Values of work function and density of states near the Fermi level were computed with r2SCAN in VASP for 12 films that contain iridium. They are listed below. The crystal structures had been relaxed with PBEsol before these calculations.

| crystal | crystal structure | film | work function (eV) | DOS within 0.2 eV of the Fermi level (states/eV per atom) |
|---|---|---|---|---|
| IrSn(10-10) | NiAs type | 10.4 Å | 4.478 | 0.42 |
| LaIrP(110) | I4_1md | 5.8 Å | 3.215 | 0.43 |
| Zr2Al3Ir5(110) | – | 11 Å, Zr at the surface | 3.894 | 0.46 |
| Al4Cu5Ir(010) | C2/m | 4.0 Å | 4.515 | 0.56 |
| ZrTaIr2Si2(100) | Pmn2_1 | 3.9 Å | 4.152 | 0.60 |
| IrSn2(111) | fluorite | 11.0 Å | 4.577 | 0.62 |
| ScIr3(111) | Cu3Au type | 9.0 Å | 4.524 | 0.93 |
| AgPt2Ir(010) | – | 8 Å, Ag at the surface | 4.851 | 0.98 |
| HfIr3(111) | Cu3Au type | 9.1 Å | 4.815 | 1.00 |
| ZrHfIr6(111) | – | 9 Å, Zr at the surface | 4.763 | 1.04 |
| IrRu(110) | P4/mmm | 9.5 Å | 5.264 | 1.15 |
| PdIr(11-20) | R-3m | 9.5 Å | 4.910 | 1.50 |

There is a tendency for the work function to be larger in crystals whose density of states near the Fermi level is higher. This does not hold for Zr2Al3Ir5(110) and IrSn(10-10): Zr2Al3Ir5(110) has the higher density of states near the Fermi level of the two, 0.46 states/eV per atom compared with 0.42 states/eV per atom, while its work function of 3.894 eV is smaller than the 4.478 eV of IrSn(10-10). With 5.264 eV, IrRu(110) has the largest work function in the table, while LaIrP(110) has the smallest, 3.215 eV.